Table of minimum optical phonon frequency, density of states near the Fermi level, Young's modulus and volume per atom for crystals of space group Pmc2_1 that contain silicon

Ran 9 crystals of space group Pmc2_1 that contain silicon in the unnamed plane-wave code with PBEsol. The table lists the resulting minimum optical phonon frequency, density of states near the Fermi level, Young's modulus and volume per atom.

```
crystal   min. optical phonon at Γ (cm⁻¹)  DOS within 0.2 eV of the Fermi level (states/eV per atom)  Young's modulus (GPa)  volume per atom (Å³)
Th2SiGe                                70                                                       0.62                    103                  24.2
TiPdSi2                                92                                                       0.43                    136                  14.5
NiIrSi2                               122                                                       0.34                    209                  13.0
NiPdSiGe                              109                                                       0.26                    193                  13.8
Ti2SiC                                208                                                       0.26                    335                  11.6
PdPtSiGe                               50                                                       0.24                    173                  15.4
CoPtSi2                                93                                                       0.23                    261                  13.1
PtIrSiGe                               54                                                       0.15                    239                  15.1
PtIrSi2                                63                                                       0.14                    266                  14.5
```

As volume per atom goes up, minimum optical phonon frequency mostly goes down. A few rows do not fit. Compare Th2SiGe and PtIrSiGe. Th2SiGe has the larger volume per atom, 24.2 Å³ against 15.1 Å³. But its minimum optical phonon frequency is higher, 70 cm⁻¹ against 54 cm⁻¹. Split the table. The 4 crystals that contain germanium have a mean volume per atom of 17.1 Å³. The remaining ones have 13.3 Å³. The volume per atom of Th2SiGe is the largest here, 24.2 Å³. That of Ti2SiC is the smallest, 11.6 Å³.

Some of these crystals exist only on paper. Whether all of them can be made is not shown by these calculations.